Here we compare 17 crystals of two elements. We calculate their mean nearest-neighbour distance, density and Young's modulus with HSE06, using the unnamed plane-wave code.

```
crystal    structure  mean nearest-neighbour distance (Å)  density (g/cm³)  Young's modulus (GPa)
MoP2          Cmc2_1                               2.2563            6.072                 355.02
PbS        rock salt                               2.9844            7.474                  82.78
IrGe            Pnma                               2.4742           14.342                 161.09
CoPt3     Cu3Au type                               2.7449           18.288                 218.32
PdGe            Pnma                               2.4962            9.290                 135.40
TaGe       rock salt                               2.6086           11.861                 196.46
Al2Ru           Pnma                               2.5430            6.243                 238.11
AlN      zinc blende                               1.8902            3.273                 323.97
TaPd            R-3m                               2.8338           14.606                 149.58
CuPd       CsCl type                               2.5998           10.432                 131.79
ZrC        rock salt                               2.3453            6.644                 436.24
TiPd7          Fm-3m                               2.7589           11.082                 176.25
ScCo       CsCl type                               2.6828            5.801                 219.83
Ta3Ir          Pm-3n                               2.6426           18.044                 368.36
AlAg         WC type                               2.7855            6.704                 101.39
MoP2            C2/m                               2.3716            6.121                 335.95
PtSi2           Pnnm                               2.3843            8.831                 222.55
```

Of all entries, ZrC shows the highest Young's modulus (436.24 GPa), while PbS shows the lowest Young's modulus (82.78 GPa). Where the mean nearest-neighbour distance is larger, the Young's modulus tends to be lower. The tendency fails for CoPt3 against PdGe: the mean nearest-neighbour distance of CoPt3 is larger (2.7449 Å versus 2.4962 Å), and still its Young's modulus is higher (218.32 GPa versus 135.40 GPa). The 4 crystals that contain palladium have a mean Young's modulus of 148.25 GPa, while the others average 250.77 GPa. A similar mean nearest-neighbour distance does not guarantee a similar Young's modulus: ZrC and PtSi2 give 2.3453 Å and 2.3843 Å, but 436.24 GPa and 222.55 GPa.